# Calculated basal-plane phonon-limited resistivity at 300 K, maximum zone-centre phonon frequency without LO shift and bulk modulus of crystals of three elements

The table below gives the basal-plane phonon-limited resistivity at 300 K, maximum zone-centre phonon frequency without LO shift and bulk modulus for 11 crystals of three elements, all of them calculated with r2SCAN in the unnamed plane-wave code.

```
crystal   structure  basal-plane phonon-limited resistivity at 300 K (μΩ cm)  max. phonon at Γ, no LO shift (cm⁻¹)  bulk modulus (GPa)
VWC2          P-3m1                                                    31.92                                 691.3              337.24
TaMoC2        P-6m2                                                    29.08                                 721.9              331.90
ZrWN           P3m1                                                    27.39                                 548.2              245.27
Mo2AlC        P-6m2                                                    21.37                                 645.7              222.92
W2SiGe        P-6m2                                                    22.93                                 431.1              220.73
WMoGe           R3m                                                    56.58                                 240.4              197.91
Mo2SbAs       P-6m2                                                    22.93                                 273.4              171.55
Al2CuRh      P4/mmm                                                    10.63                                 375.6              169.46
TiNbB          P3m1                                                    28.21                                 578.4              139.74
SrSi2Sn2      P-3m1                                                    20.02                                 281.7               43.80
BaAlGa        P-6m2                                                    57.15                                 259.5               39.99
```

The calculated basal-plane phonon-limited resistivity at 300 K is lowest for Al2CuRh, with 10.63 μΩ cm, and highest for BaAlGa, with 57.15 μΩ cm. Knowing the bulk modulus of a crystal here gives no clear indication of its basal-plane phonon-limited resistivity at 300 K.